## Computed data for films that contain niobium: net spin moment per atom, work function, surface energy and density of states near the Fermi level

For 11 films that contain niobium, the table gives the net spin moment per atom, work function, surface energy and density of states near the Fermi level as calculated with PBE in GPAW.

| crystal | crystal structure | film | net moment per atom (μB) | work function (eV) | surface energy (J/m²) | DOS within 0.2 eV of the Fermi level (states/eV per atom) |
|---|---|---|---|---|---|---|
| NbMnP2(10-10) | P-3m1 | 8.6 Å | 0.733 | 4.93 | 1.4 | 0.7 |
| NbMnAs2(10-10) | P-3m1 | 6.2 Å | 0.888 | 4.76 | 1.0 | 0.6 |
| NbMn2Al(110) | Heusler | 8.5 Å | 0.817 | 4.58 | 2.3 | 0.9 |
| NbFe6Ge6(10-11) | P6/mmm | 3.8 Å | 0.901 | 4.54 | 1.3 | 0.9 |
| NbMnGe4(100) | C2/m | 16.8 Å | 0.304 | 4.48 | 0.9 | 0.5 |
| NbMnB2(010) | Amm2 | 6.4 Å | 0.382 | 4.40 | 3.1 | 0.6 |
| NbMn(010) | Cmmm | 6.8 Å | 0.581 | 4.33 | 1.9 | 1.0 |
| NbMnP(010) | Pnma | 3.6 Å | 0.545 | 4.28 | 2.4 | 0.8 |
| NbVO4(100) | Imm2 | 6.0 Å | 0.333 | 4.27 | 0.4 | 0.3 |
| TiNbO4(100) | I-4m2 | 3.9 Å | 0.000 | 3.98 | 0.5 | 0.4 |
| NbCr3C4(100) | C2/m | 4.8 Å | 0.421 | 3.82 | 2.4 | 0.6 |

Crystals with a higher density of states near the Fermi level tend to have a larger net spin moment per atom. Compared with NbMnAs2(10-10), NbMn(010) has the higher density of states near the Fermi level (1.0 states/eV per atom against 0.6 states/eV per atom), yet its net spin moment per atom is smaller, at 0.581 μB against 0.888 μB. NbFe6Ge6(10-11) has the largest net spin moment per atom in the table (0.901 μB), and TiNbO4(100) has the smallest net spin moment per atom (0.000 μB).